This report covers 10 crystals of four elements. Their degree of spin polarisation near the Fermi level, maximum atomic spin moment and density of states near the Fermi level were obtained from revPBE calculations carried out with SIESTA. The crystal structures were relaxed beforehand with PBEsol, a different method from the one used for these values. Unlike the other columns, the mean atomic mass needs no calculation. It follows from the formula.

```
crystal       structure  degree of spin polarisation (%)  mean atomic mass (u)  max. spin moment of an atom (μB)  DOS within 0.2 eV of the Fermi level (states/eV per atom)
ZrTiCoSi2         I-4m2                               40                 50.84                             0.709                                                      0.869
In2Co3Pd3Sb2       Pmm2                               32                 96.92                             1.237                                                      0.736
Fe3CoNiPt          P4mm                               64                 80.04                             2.799                                                      0.883
Ba2MnFeO6        P4/mmm                               65                 48.14                             2.995                                                      0.285
MnCoPt2B2            Cm                               28                 87.61                             3.067                                                      0.699
CaFeSO           P6_3mc                               96                 36.00                             3.356                                                      0.569
MnCoNiGe          F-43m                               47                 61.30                             3.373                                                      0.908
MnNiRhSn          F-43m                               34                 83.81                             3.625                                                      0.734
MnNiRhGe          F-43m                               35                 72.29                             3.640                                                      0.780
MnNiPdGe          F-43m                               16                 73.17                             3.789                                                      0.535
```

The highest density of states near the Fermi level belongs to MnCoNiGe (0.908 states/eV per atom), the lowest density of states near the Fermi level to Ba2MnFeO6 (0.285 states/eV per atom). Knowing the maximum atomic spin moment of a crystal in this table tells you little about its density of states near the Fermi level.

The maximum atomic spin moment of CaFeSO (3.356 μB) is very close to that of MnCoNiGe (3.373 μB), while the density of states near the Fermi level is clearly different: 0.569 states/eV per atom for CaFeSO and 0.908 states/eV per atom for MnCoNiGe. If we split the table into the 5 crystals that contain cobalt and the rest, the mean density of states near the Fermi level comes out at 0.819 states/eV per atom and 0.581 states/eV per atom respectively.